**Defect formation energy, maximum shift of a host atom and outward shift of the neighbours for a set of point defects in crystals that contain nitrogen**

For 9 point defects in crystals that contain nitrogen, the defect formation energy, maximum shift of a host atom and outward shift of the neighbours were computed with PBE, using SIESTA. The results are given in the table.

| crystal | crystal structure | defect | defect formation energy (eV) | max. shift of a host atom (Å) | mean outward shift of neighbours (Å) |
|---|---|---|---|---|---|
| Sc5InN6 | Cmmm | Sc vacancy (site 3 of 3), cell of 23 atoms | 9.1 | 0.160 | 0.14 |
| Si3N4 | Fd-3m | Si vacancy (4-fold site), cell of 27 atoms | 6.6 | 0.297 | 0.29 |
| Hf3Ti2NbN6 | Amm2 | Hf vacancy (site 1 of 3), cell of 23 atoms | 4.1 | 0.134 | 0.08 |
| InN | rock salt | In vacancy, cell of 31 atoms | 4.0 | 0.164 | 0.16 |
| Li16Nb2N8O | R-3 | Li vacancy (next to 6 Li, 3 N and 1 O), cell of 26 atoms | 2.6 | 0.281 | −0.08 |
| MgGeN2 | R3m | N vacancy (next to 3 Ge and 1 Mg), cell of 27 atoms | 2.5 | 0.054 | −0.01 |
| Al2Ga3P3N2 | R3m | Ga-on-Al antisite (next to 1 N), cell of 30 atoms | 0.8 | 0.029 | 0.03 |
| Y2ScInN4 | I-4m2 | Y-on-Sc antisite, cell of 32 atoms | 0.2 | 0.093 | 0.06 |
| Na5C3N6 | Im-3m | N-on-C antisite, cell of 28 atoms | −0.4 | 0.111 | −0.05 |

Crystals with a higher defect formation energy mostly have a larger maximum shift of a host atom as well, though this is a tendency and not a strict rule. The Sc vacancy in Sc5InN6 and the Li vacancy in Li16Nb2N8O go against this trend. The Sc vacancy in Sc5InN6 has the higher defect formation energy of the two (9.1 eV against 2.6 eV), yet its maximum shift of a host atom (0.160 Å) is smaller than that of the Li vacancy in Li16Nb2N8O (0.281 Å). The N vacancy in MgGeN2 and the N-on-C antisite in Na5C3N6 do not follow the tendency either. Although the defect formation energy of the N vacancy in MgGeN2 is higher (2.5 eV versus −0.4 eV), the N vacancy in MgGeN2 has a maximum shift of a host atom that is smaller than that of the N-on-C antisite in Na5C3N6, 0.054 Å versus 0.111 Å.

The defect energies given here are for neutral defects, with atoms exchanged with the pure elements.